## The electron affinity and ionisation energy of films with (110) faces

For 8 films with (110) faces we compute the electron affinity and ionisation energy with r2SCAN, using VASP, and collect the results in the table below. The crystal structures used here come from an earlier relaxation with PBEsol.

```
crystal,crystal structure,film,electron affinity (eV),ionisation energy (eV)
C(110),diamond,"20.1 Å, H-capped",0.6,2.97
Na3Bi(110),Fm-3m,10.7 Å,3.1,3.23
NbAs(110),I4_1md,8.5 Å,4.0,4.05
In2SbP(110),–,"9 Å, P at the surface",4.3,5.04
Si(110),C2/m,"6.5 Å, H-capped",3.0,5.37
InP(110),–,"8 Å, P at the surface",3.8,5.46
CdO(110),–,"9 Å, Cd at the surface",5.1,5.89
TiSnS4(110),Imma,12.5 Å,5.5,6.30
```

For the ionisation energy, TiSnS4(110) marks the upper end of the table at 6.30 eV, and C(110) marks the lower end at 2.97 eV. The electron affinity and the ionisation energy largely move together: where the electron affinity is larger, the ionisation energy is usually higher too. NbAs(110) and Si(110) depart from the trend. With an electron affinity of 4.0 eV, NbAs(110) exceeds Si(110) (3.0 eV), yet the ionisation energy of NbAs(110), 4.05 eV, is lower than that of Si(110), 5.37 eV.